### Results for crystals that contain boron (densities of states near the Fermi level)

I calculated the densities of states near the Fermi level of 10 crystals that contain boron with PBEsol, using FLEUR MaX-R8.1, and the values are collected in the table below. The structures themselves come from an earlier relaxation with r2SCAN. The column with the mean atomic mass is taken from the formula, not from the calculations.

```
crystal   structure  mean atomic mass (u)  DOS within 0.2 eV of the Fermi level (states/eV per atom)
YB6           Pm-3m                 21.97                                                      0.121
ZnBC          P-6m2                 29.40                                                      0.274
Ti4BN3        Pm-3m                 30.54                                                      0.366
NiB            Cmcm                 34.75                                                      0.288
AlMoB          Cmcm                 44.58                                                      0.236
GaBAsP          R3m                 46.61                                                      0.043
Ag2B           Pnnm                 75.52                                                      0.426
AlPd6BBi        P-6                 98.37                                                      0.309
LuOs3B2      P6/mmm                127.88                                                      0.504
Re3B           Cmcm                142.36                                                      0.570
```

I get the highest density of states near the Fermi level for Re3B (0.570 states/eV per atom) and the lowest density of states near the Fermi level for GaBAsP (0.043 states/eV per atom). As far as I can see, density of states near the Fermi level and mean atomic mass tend to rise together here. Compare ZnBC with GaBAsP. The density of states near the Fermi level of ZnBC is 0.274 states/eV per atom, that of GaBAsP 0.043 states/eV per atom, but the mean atomic mass of ZnBC, 29.40 u, is lower than that of GaBAsP, 46.61 u.